## Calculated minimum direct gap and electron affinity for films with (100) faces

This table contains calculated values of minimum direct gap and electron affinity for 12 films with (100) faces. The calculations used PBE and were carried out in VASP.

| crystal | crystal structure | film | minimum direct gap (eV) | electron affinity (eV) |
|---|---|---|---|---|
| ScAlN2(100) | C2/m | 6.6 Å | 1.2 | 2.75 |
| Mg5ZnO6(100) | C2/m | 13.6 Å | 1.6 | 2.77 |
| ZrHfO4(100) | Cmmm | 10.3 Å | 2.6 | 4.36 |
| CaPbO2(100) | Pmma | 7.4 Å | 1.5 | 1.78 |
| In5As2P3(100) | I-4m2 | 4.3 Å | 1.6 | 3.60 |
| Sc3GaN4(100) | I4/mmm | 6.7 Å | 1.0 | 2.82 |
| In2AsP(100) | Pmn2_1 | 8.6 Å | 1.0 | 4.06 |
| GaInAsP(100) | Pmn2_1 | 4.1 Å | 1.8 | 3.60 |
| CdHg4Se5(100) | I-4m2 | 8.9 Å | 0.7 | 4.77 |
| CsAuBr3(100) | I4/mmm | 7.9 Å | 1.4 | 4.96 |
| NbAlO4(100) | C2/m | 11.7 Å | 3.3 | 4.35 |
| GaAlAs2(100) | P-4m2 | 10.2 Å | 1.3 | 4.30 |

The largest minimum direct gap in the table belongs to NbAlO4(100) (3.3 eV), the smallest to CdHg4Se5(100) (0.7 eV). From these data, no systematic connection between electron affinity and minimum direct gap can be stated. The electron affinity is almost equal for ZrHfO4(100) (4.36 eV) and GaAlAs2(100) (4.30 eV). The minimum direct gap, however, differs clearly: 2.6 eV against 1.3 eV. Averaged over the 4 crystals that contain oxygen, the minimum direct gap is 2.2 eV. Averaged over the rest, it is 1.2 eV.